This table lists 15 crystals that contain nickel with their mean nearest-neighbour distance and maximum atomic spin moment. All values were calculated with PBE in VASP.

```
crystal      structure  mean nearest-neighbour distance (Å)  max. spin moment of an atom (μB)
Fe5NiO8           R-3m                                 1.96                               3.8
CrNi6Mo         P2_1/m                                 2.48                               1.5
Mn2NiSi          F-43m                                 2.45                               2.8
Fe2Ni6Pd3Pt       Pmm2                                 2.56                               3.1
Fe2Ni             Cmcm                                 2.49                               2.6
Co3NiPdPt         Pmm2                                 2.50                               1.9
Fe2Co3Ni            Cm                                 2.40                               2.6
Fe2Co2NiPt        P4mm                                 2.46                               2.8
Mn3Al6NiCu2       P2/m                                 2.56                               2.2
Ni2TeO          P2_1/m                                 2.19                               0.6
CoNiMo            I4mm                                 2.53                               1.0
Co3Ni4Cu3         P4mm                                 2.48                               1.7
Co5NiP3           Amm2                                 2.21                               0.7
NiCu5            P-6m2                                 2.54                               0.1
CoNiPCl           P3m1                                 2.22                               1.9
```

In this table, maximum atomic spin moment and mean nearest-neighbour distance show no clear relation.